### Data on silicon-doped crystals: maximum gap near the Fermi level and maximum atomic spin moment

All maximum gap near the Fermi level and maximum atomic spin moment values for the 12 silicon-doped crystals below were calculated in VASP 6.6.1 at the HSE06 level. The calculations start from structures that had already been relaxed with r2SCAN.

| crystal | crystal structure | defect | max. gap near the Fermi level (eV) | max. spin moment of an atom (μB) |
|---|---|---|---|---|
| LiNbO3 | R3c | Si-doped, cell of 40 atoms | 3.73 | 0.4 |
| LiZnPS4 | I-4 | Si-doped, cell of 35 atoms | 3.70 | 0.1 |
| SrTiO3 | cubic perovskite | Si-doped, cell of 40 atoms | 3.28 | 0.5 |
| AlInAsP | P3m1 | Si-doped, cell of 36 atoms | 1.60 | 0.1 |
| P | – | Si-doped, sheet, cell of 32 atoms | 1.57 | 0.2 |
| ZnS | zinc blende | Si-doped, cell of 32 atoms | 1.56 | 0.4 |
| BeS | zinc blende | Si-doped, cell of 54 atoms | 1.46 | 0.4 |
| WO3 | P4/nmm | Si-doped, cell of 32 atoms | 1.38 | 1.2 |
| Al5SbAs2P2 | Imm2 | Si-doped, cell of 30 atoms | 1.16 | 0.1 |
| CdGeP2 | I-42d | Si-doped, cell of 32 atoms | 0.86 | 0.2 |
| PtS | P4_2/mmc | Si-doped, cell of 32 atoms | 0.65 | 0.2 |
| Mg3BN3 | P4/mmm | Si-doped, cell of 56 atoms | 0.64 | 0.1 |

Of all the crystals in the table, Si-doped LiNbO3 shows the largest maximum gap near the Fermi level (3.73 eV) and Si-doped Mg3BN3 the smallest (0.64 eV). Within this set, knowing the maximum gap near the Fermi level of a crystal says little about its maximum atomic spin moment. Averaged over the 3 entries that contain oxygen, the maximum gap near the Fermi level is 2.80 eV, compared with 1.47 eV for the rest.